Listed here are 7 crystals of space group P4/mmm with their densities of states near the Fermi level. The values come from calculations with rVV10, run in VASP 6.6.1. The crystal structures had been relaxed with r2SCAN before these calculations. The column of mean atomic masses is taken from the formulas and not from the calculations. As with all calculations of this kind, the results do not show whether each crystal can be made, and some exist only on paper.

| crystal | mean atomic mass (u) | DOS within 0.2 eV of the Fermi level (states/eV per atom) |
|---|---|---|
| Sr2TaSnO6 | 57.09 | 0.138 |
| Ag6AuPd | 118.83 | 0.232 |
| Sr2RuSnO6 | 49.10 | 0.288 |
| Sr2NbSnO6 | 48.29 | 0.419 |
| ZrNbPb2O6 | 69.45 | 0.464 |
| Ba2ZrRuO6 | 56.29 | 0.498 |
| TaNbRu2 | 119.00 | 0.858 |

In this set, the density of states near the Fermi level does not follow the mean atomic mass in any recognizable way. Close in mean atomic mass at 57.09 u and 56.29 u, Sr2TaSnO6 and Ba2ZrRuO6 stand well apart in density of states near the Fermi level, at 0.138 states/eV per atom and 0.498 states/eV per atom.